### Maximum gap near the Fermi level and substitution energy for a set of chromium-doped crystals

Listed here are maximum gap near the Fermi level and substitution energy for 9 chromium-doped crystals. They were obtained from calculations with the unnamed code at the r2SCAN+rVV10 level.

| crystal | crystal structure | defect | max. gap near the Fermi level (eV) | substitution energy (eV) |
|---|---|---|---|---|
| BiFeO3 | R3c | Cr-doped, cell of 40 atoms | 1.7 | −1.181 |
| WSe2 | P6_3/mmc | Cr-doped, cell of 24 atoms | 0.8 | 0.690 |
| ZnSnP2 | I-42d | Cr-doped, cell of 32 atoms | 0.4 | 0.808 |
| ZnS | P6_3mc | Cr-doped, cell of 32 atoms | 1.1 | 1.109 |
| MnGa2Se4 | I-4 | Cr-doped, cell of 35 atoms | 0.6 | 1.150 |
| Si | diamond | Cr-doped, cell of 54 atoms | 0.3 | 2.467 |
| SiC | P6_3mc | Cr-doped, cell of 48 atoms | 1.4 | 2.489 |
| Hf3N4 | I-43d | Cr-doped, cell of 28 atoms | 0.5 | 4.449 |
| Ta2O5 | Cmmm | Cr-doped, cell of 28 atoms | 1.2 | 5.016 |

The maximum gap near the Fermi level and the substitution energy show no consistent trend with respect to each other here. All defects are treated as neutral, with energies for atoms exchanged with the pure elements.